Films with (11-20) faces and their calculated ionisation energy, electron affinity and band gap

This table holds calculated values of the ionisation energy, electron affinity and band gap for 10 films with (11-20) faces, obtained with r2SCAN in the unnamed plane-wave code. Before these calculations, the crystal structures are relaxed with PBE.

| crystal | crystal structure | film | ionisation energy (eV) | electron affinity (eV) | band gap (eV) |
|---|---|---|---|---|---|
| Ga2AsN(11-20) | R3m | 7.3 Å | 5.15 | 4.4 | 0.701 |
| Ga2SbAs(11-20) | R3m | 6.4 Å | 5.00 | 4.6 | 0.357 |
| LiGaTe2(11-20) | R3m | 19.8 Å | 5.32 | 4.8 | 0.567 |
| CdHgS2(11-20) | P3m1 | 8.4 Å | 6.19 | 4.6 | 1.639 |
| Ga3InP4(11-20) | P3m1 | 5.9 Å | 5.81 | 4.4 | 1.373 |
| Ge3Sn(11-20) | R3m | 12.7 Å, H-capped | 4.51 | 4.0 | 0.467 |
| GaInBAs3(11-20) | P3m1 | 5.9 Å | 5.02 | 4.6 | 0.372 |
| Al5P3N2(11-20) | R3m | 3.6 Å | 5.79 | 3.5 | 2.336 |
| Ga5AsP4(11-20) | R3m | 7.9 Å | 5.53 | 4.0 | 1.495 |
| In2AsP(11-20) | R3m | 10.7 Å | 5.25 | 4.1 | 1.108 |

CdHgS2(11-20) has the highest ionisation energy in the table, 6.19 eV, and Ge3Sn(11-20) has the lowest, 4.51 eV. Where the ionisation energy is higher, the band gap is mostly larger too. The tendency does not hold for Ga2SbAs(11-20) and Ge3Sn(11-20). With 5.00 eV against 4.51 eV, Ga2SbAs(11-20) has the higher ionisation energy, yet its band gap is smaller: 0.357 eV against 0.467 eV.